This report covers 13 crystals of two elements. Their density and mean nearest-neighbour distance were obtained from PBE calculations carried out with the unnamed plane-wave code. Unlike the other columns, the mean atomic mass needs no calculation. It follows from the formula.

| crystal | density (g/cm³) | mean nearest-neighbour distance (Å) | mean atomic mass (u) |
|---|---|---|---|
| SiO2 (I4_1/amd) | 3.766 | 1.770 | 20.0 |
| Fe4C (Pm-3m) | 7.353 | 2.036 | 47.1 |
| Ta3C2 (P6_3/mmc) | 14.042 | 2.177 | 113.4 |
| Hf3O (R-3c) | 13.151 | 2.256 | 137.9 |
| BSb (zinc blende) | 6.008 | 2.283 | 66.3 |
| Ti3Ni4 (R-3) | 6.801 | 2.451 | 54.1 |
| Al2Au (antifluorite) | 7.483 | 2.625 | 83.6 |
| Ga4Au (Ccce) | 8.180 | 2.672 | 95.2 |
| FePd3 (Pmmm) | 10.601 | 2.711 | 93.8 |
| Al5W (P6_322) | 5.705 | 2.756 | 53.1 |
| PdPt2 (P-3m1) | 17.746 | 2.792 | 165.5 |
| Ga7Sn (R3) | 6.143 | 2.813 | 75.8 |
| CsF (rock salt) | 4.406 | 3.059 | 76.0 |

Sorted from the highest density to the lowest density, the list starts with PdPt2 at 17.746 g/cm³ and ends with SiO2 at 3.766 g/cm³. A higher density is usually found in the crystals with a higher mean atomic mass, although not in every case. The tendency does not hold for CsF and Fe4C. The mean atomic mass of CsF is higher, 76.0 u compared with 47.1 u, but its density, 4.406 g/cm³, is lower than that of Fe4C, 7.353 g/cm³. CsF loses on density because its atoms take up more room, 28.623 Å³ per atom compared with 10.632 Å³ for Fe4C. Their greater mass does not make up for that.

Keep in mind that volumes from PBE tend to be slightly larger than measured ones, which makes the densities slightly too low.